## On the electron affinity, ionisation energy, surface energy and band gap of films that contain tin

For 20 films that contain tin, the electron affinity, ionisation energy, surface energy and band gap were calculated with PBE, using GPAW 26.7.0. The results are collected in the following table.

```
crystal            crystal structure    film  electron affinity (eV)  ionisation energy (eV)  surface energy (J/m²)  band gap (eV)
SnF2(001)                   P4_12_12  19.3 Å                   2.386                     5.7                   0.31           3.30
Sr2ZrSnO6(100)                  I4/m  11.6 Å                   3.215                     6.0                   1.06           2.75
TiSnPb2O6(010)                  Amm2  12.0 Å                   3.271                     5.3                   0.53           2.05
SrSnN2(100)                   P4/nmm   8.0 Å                   3.503                     3.7                   0.80           0.19
Na4SnS4(001)                 P-42_1c  14.0 Å                   3.862                     5.9                   0.35           2.02
Sn2TeSe(11-20)                  R-3m   8.8 Å                   3.906                     4.6                   0.19           0.69
Ge2Sn2C(010)                      Cm   3.9 Å                   3.933                     4.5                   0.38           0.57
Ge2SnTe2Se(11-20)               P3m1   4.2 Å                   3.940                     4.8                   0.17           0.83
GeSnS2(010)                       Cm   5.9 Å                   3.993                     4.7                   0.26           0.68
Sn2PbS3(10-10)                 P-3m1   3.6 Å                   4.036                     4.6                   0.34           0.57
Ge2Sn2Te3Se(010)                  Cm   6.5 Å                   4.158                     4.8                   0.29           0.64
BaAg2SnSe4(001)                 I222   8.6 Å                   4.166                     5.1                   0.19           0.97
TiSnAs2Te2(100)                 Imm2   3.6 Å                   4.276                     4.9                   0.32           0.63
HfSnO4(110)                     C2/m  11.3 Å                   4.820                     7.2                   0.85           2.39
MgSnN2(11-20)                   P3m1   8.6 Å                   4.838                     5.0                   1.27           0.21
Si5SnC6(10-10)                  P31m   4.8 Å                   5.121                     5.3                   2.54           0.23
SnSiO4(100)                  P-42_1m   9.1 Å                   5.516                     7.4                   0.79           1.87
SnCO4(100)                       I-4   4.8 Å                   5.716                     7.7                   0.51           2.01
ZnSn2O5(001)                    Cmcm  15.6 Å                   5.784                     6.5                   1.51           0.71
GeSnO4(010)                   P2_1/c   7.0 Å                   6.337                     8.0                   0.92           1.69
```

Crystals with a higher ionisation energy tended to have a larger band gap as well. One exception was GeSnO4(010): its ionisation energy was higher than that of SnF2(001) (8.0 eV against 5.7 eV), yet its band gap, 1.69 eV, was smaller than the 3.30 eV of SnF2(001).

The 7 crystals that contain oxygen had a mean ionisation energy of 6.9 eV, the others one of 4.9 eV. The ionisation energy ranged from 3.7 eV for SrSnN2(100) to 8.0 eV for GeSnO4(010).